**Table of band gap and lattice parameter a for crystals with the cubic perovskite structure**

For 18 crystals with the cubic perovskite structure, we worked out the band gap and lattice parameter a. The method was PBEsol, and the program was ABINIT 10.8.3. The table shows the values.

| crystal | band gap (eV) | a (Å) |
|---|---|---|
| CsNbSe3 | 0.00 | 5.099 |
| ZrSnO3 | 1.70 | 4.128 |
| AgWO3 | 0.00 | 3.885 |
| CsCaBr3 | 4.39 | 5.644 |
| BaLiH3 | 2.07 | 3.949 |
| LaTiO3 | 0.00 | 3.903 |
| CsNbS3 | 0.00 | 4.872 |
| CsSnCl3 | 0.60 | 5.527 |
| AgNbO3 | 1.40 | 3.948 |
| CsNbO3 | 1.33 | 4.096 |
| LiMgF3 | 5.87 | 3.874 |
| SrMoO3 | 0.00 | 3.949 |
| CeGaO3 | 0.00 | 3.853 |
| BaLiCl3 | 4.12 | 4.799 |
| NaMgF3 | 5.97 | 3.912 |
| SrGeO3 | 0.25 | 3.801 |
| KMgF3 | 7.08 | 3.996 |
| AlBiO3 | 1.54 | 3.753 |

We can follow one element down its group: LiMgF3 5.87 eV, NaMgF3 5.97 eV, KMgF3 7.08 eV. The band gap grows from each crystal to the next. Looking at the band gap and the lattice parameter a together, we find no clear relation between them. 3 crystals in the table contain magnesium. Their mean band gap is 6.31 eV. The other crystals have a mean band gap of 1.16 eV.